Below are band gap and effective hole mass for 11 crystals of four elements, as obtained from calculations with r2SCAN in VASP.

| crystal | structure | band gap (eV) | hole mass (mₑ) |
|---|---|---|---|
| Li2MnSnS4 | Pc | 1.9 | 0.9 |
| Sc2TaVO8 | I-4 | 2.8 | 2.2 |
| Zn3Si2GeP6 | C2 | 0.9 | 0.3 |
| Cs3Sn2PbI9 | P-3m1 | 0.8 | 0.1 |
| Hf2SiGeO8 | Imm2 | 3.2 | 1.7 |
| Sc3AlInN5 | Imm2 | 1.2 | 0.5 |
| ScAlGa2O6 | R3 | 4.4 | 2.1 |
| AlCd2AgTe4 | Amm2 | 0.6 | 0.3 |
| Zr3TiCo4Sb4 | P-43m | 1.1 | 1.3 |
| RbScTi2O6 | I-42m | 2.3 | 1.1 |
| Al2In6AsP7 | P3m1 | 1.4 | 0.3 |

Of all entries, ScAlGa2O6 shows the largest band gap (4.4 eV) and AlCd2AgTe4 the smallest (0.6 eV). Crystals with a larger band gap tend to have a larger effective hole mass as well. Compared with Zr3TiCo4Sb4, Li2MnSnS4 has a larger band gap (1.9 eV against 1.1 eV) but a smaller effective hole mass (0.9 mₑ against 1.3 mₑ), contrary to the tendency. Separating the 4 crystals that contain oxygen from the others gives mean band gaps of 3.2 eV and 1.1 eV, respectively.